For 14 crystals of two elements we calculated formation energy and volume per atom with MACE-MPA-0+D3(BJ), using MACE, and collected the results in the table.

| crystal | structure | formation energy (eV/atom) | volume per atom (Å³) |
|---|---|---|---|
| H2O | I4_1/amd | -1.201 | 6.677 |
| SiC7 | P3m1 | 0.316 | 6.756 |
| Li2O | antifluorite | -2.057 | 7.960 |
| Ga2O3 | R-3 | -2.012 | 10.239 |
| Sc2O3 | P-3m1 | -3.677 | 11.000 |
| BP | zinc blende | -0.456 | 11.267 |
| SnO2 | C2/c | -1.590 | 15.118 |
| BaH2 | P6_3/mmc | -0.621 | 16.577 |
| HfS2 | Pca2_1 | -1.580 | 19.059 |
| Ag2Se | P2_12_12_1 | -0.076 | 19.471 |
| AgCl | rock salt | -0.561 | 21.092 |
| NaS | P-62m | -0.974 | 22.002 |
| HfSe2 | Pca2_1 | -1.189 | 22.005 |
| Na2S | antifluorite | -1.188 | 22.529 |

- The formation energies do not follow the volumes per atom in any recognisable pattern.
- Of all entries, Na2S has the largest volume per atom (22.529 Å³) and H2O the smallest volume per atom (6.677 Å³).
- The 3 crystals that contain sulfur have a mean volume per atom of 21.197 Å³. The others average 13.469 Å³.